Zinc-doped crystals: maximum gap near the Fermi level and maximum atomic spin moment

The table lists maximum gap near the Fermi level and maximum atomic spin moment for 11 zinc-doped crystals. All values were obtained from PBE calculations in Quantum ESPRESSO.

<table>
<tr><th>crystal</th><th>crystal structure</th><th>defect</th><th>max. gap near the Fermi level (eV)</th><th>max. spin moment of an atom (μB)</th></tr>
<tr><td>LiF</td><td>I4/mmm</td><td>Zn-doped, +0.5% biaxial strain in the (001) plane, cell of 32 atoms</td><td>5.110</td><td>0.221</td></tr>
<tr><td>La2AlGaO6</td><td>R-3</td><td>Zn-doped, cell of 40 atoms</td><td>4.315</td><td>0.085</td></tr>
<tr><td>ScAlO3</td><td>R32</td><td>Zn-doped, cell of 40 atoms</td><td>4.228</td><td>0.099</td></tr>
<tr><td>AlGaO3</td><td>R3c</td><td>Zn-doped, cell of 40 atoms</td><td>3.477</td><td>0.096</td></tr>
<tr><td>GaBO3</td><td>R-3c</td><td>Zn-doped, cell of 40 atoms</td><td>3.042</td><td>0.141</td></tr>
<tr><td>Al2Ga2SiO8</td><td>Cm</td><td>Zn-doped, cell of 26 atoms</td><td>3.008</td><td>0.158</td></tr>
<tr><td>LiSn2BiO6</td><td>R3</td><td>Zn-doped, cell of 40 atoms</td><td>2.527</td><td>0.054</td></tr>
<tr><td>KAuCl4</td><td>P2_1/c</td><td>Zn-doped, cell of 24 atoms</td><td>2.446</td><td>0.154</td></tr>
<tr><td>Ga4GeO8</td><td>C2/m</td><td>Zn-doped, cell of 26 atoms</td><td>1.956</td><td>0.160</td></tr>
<tr><td>AlNi2SbO6</td><td>R3</td><td>Zn-doped, cell of 40 atoms</td><td>0.887</td><td>1.470</td></tr>
<tr><td>In2O3</td><td>Ia-3</td><td>Zn-doped, cell of 40 atoms</td><td>0.832</td><td>0.093</td></tr>
</table>

With 1.470 μB, the maximum atomic spin moment of Zn-doped AlNi2SbO6 is the largest in the set. At the other end, Zn-doped LiSn2BiO6 has 0.054 μB. Within this table, maximum atomic spin moment gives little indication of maximum gap near the Fermi level.